**Results for crystals of space group Pmm2 that contain oxygen: calculated lattice parameter a and band gap**

Calculations with LDA in CP2K 2026.2 provided the lattice parameter a and band gap of 14 crystals of space group Pmm2 that contain oxygen, which are presented in the following table. The mean atomic mass given in the table is not a calculated quantity. It follows directly from the chemical formula.

```
crystal     mean atomic mass (u)   a (Å)  band gap (eV)
Cr4S3I4O                      69  3.5488          0.000
Cr2SeI2O                      75  3.4567          0.000
CdGeBr2O2                     63  3.3869          0.000
CsGaSeO                       74  3.3770          0.000
CdGeI2O2                      78  3.6398          0.000
Cr4S3Br4O                     53  3.3837          0.000
ZnSn3O4                       61  3.7441          0.423
MgCdSnO3                      51  3.5456          0.486
ZnCd2SnO4                     59  3.5007          0.860
VInPb2O6                      68  3.7151          1.097
ZrTi2Pb3O9                    64  3.9296          1.932
In2BrClO2                     63  3.5632          2.010
TiSnPb2O6                     68  3.9385          2.145
ZrTiPb2O6                     65  3.9748          2.187
```

Of all entries, ZrTiPb2O6 has the largest lattice parameter a and CsGaSeO the smallest lattice parameter a, at 3.9748 Å and 3.3770 Å respectively. In the majority of cases, the crystals of larger band gap are also those of larger lattice parameter a. One departure from the trend concerns ZnCd2SnO4 and CdGeI2O2. With 0.860 eV against 0.000 eV, ZnCd2SnO4 has the larger band gap, but its lattice parameter a (3.5007 Å) is smaller than that of CdGeI2O2 (3.6398 Å). The mean lattice parameter a is 3.9476 Å for the 3 entries that contain titanium and 3.5329 Å for all other entries. Calculations with LDA generally underestimate band gaps compared with measurement.